For 8 point defects in crystals that contain magnesium, the change in volume per atom and distance to the site's neighbours were calculated with PET-OMat-S in UPET. The results are given below.

```
crystal    crystal structure                      defect  change in volume (%)  mean distance to neighbours (Å)
MgZn7O8                   Pm                    14.3% Cu                -0.520                            2.005
Mg4Pd3                   R-3  Li-doped, cell of 28 atoms                 0.992                            3.016
MgSiP2                 I-42d  Ge-doped, cell of 40 atoms                 1.013                            2.355
Mg2SeS                 P-4m2  Te-doped, cell of 32 atoms                 1.550                            2.749
MgMnO3                   R-3  Sn-doped, cell of 40 atoms                 2.320                            2.100
MgBi2O6             P4_2/mnm  Cl-doped, cell of 36 atoms                 3.529                            2.501
RbMgBO3             P6_3/mmc  Zn-doped, cell of 36 atoms                 6.211                            1.880
Mg4SiGeO8               P3m1  Sb-doped, cell of 28 atoms                 6.344                            2.362
```

Knowing the distance to the site's neighbours of a crystal here says little about its change in volume per atom.